Calculated change in volume per atom and density of states near the Fermi level for point defects in crystals that contain palladium

The change in volume per atom and density of states near the Fermi level shown for these 14 point defects in crystals that contain palladium come from PBE calculations run in VASP.

| crystal | crystal structure | defect | change in volume (%) | DOS within 0.4 eV of the Fermi level (states/eV per atom) |
|---|---|---|---|---|
| PdPtSi2 | Pmc2_1 | 25% Sn, +2.4% biaxial strain in the (010) plane | 6.04 | 0.282 |
| Ni3Pd | Cu3Au type | 8.33% Au | 3.86 | 1.505 |
| Fe2Ni3PdRu2 | P4mm | 16.7% Ag | 3.31 | 1.248 |
| PdRuSi4 | R-3m | In-doped, cell of 24 atoms | 2.88 | 0.395 |
| LiPd3 | Cu3Au type | Pb-doped, cell of 32 atoms | 2.75 | 0.854 |
| PdTeSe | P3m1 | Br-doped, cell of 27 atoms | 1.68 | 0.451 |
| LaPd2Sb2 | P4/nmm | 12.5% Pb | 1.01 | 0.454 |
| NiPd5Te6 | P-3m1 | 16.7% Bi | 0.97 | 0.554 |
| FePd | R-3m | Cr-doped, cell of 32 atoms | 0.73 | 1.055 |
| Al2AgPd | Heusler | 6.25% Si | 0.22 | 0.235 |
| LiPd2Sn | Heusler | Pt-doped, cell of 32 atoms | 0.02 | 0.410 |
| PdSe2 | Pa-3 | As-doped, cell of 24 atoms | −0.53 | 0.552 |
| CaPd2Ge2 | I4/mmm | Si-doped, −1.5% biaxial strain in the (001) plane, cell of 25 atoms | −0.64 | 0.531 |
| LiMgHgPd | F-43m | Zn-doped, cell of 32 atoms | −1.42 | 0.337 |

Across these crystals, the change in volume per atom gives no clear guide to the density of states near the Fermi level. PdPtSi2 with 25% Sn has the largest change in volume per atom in the table (6.04 %). The smallest belongs to Zn-doped LiMgHgPd (−1.42 %).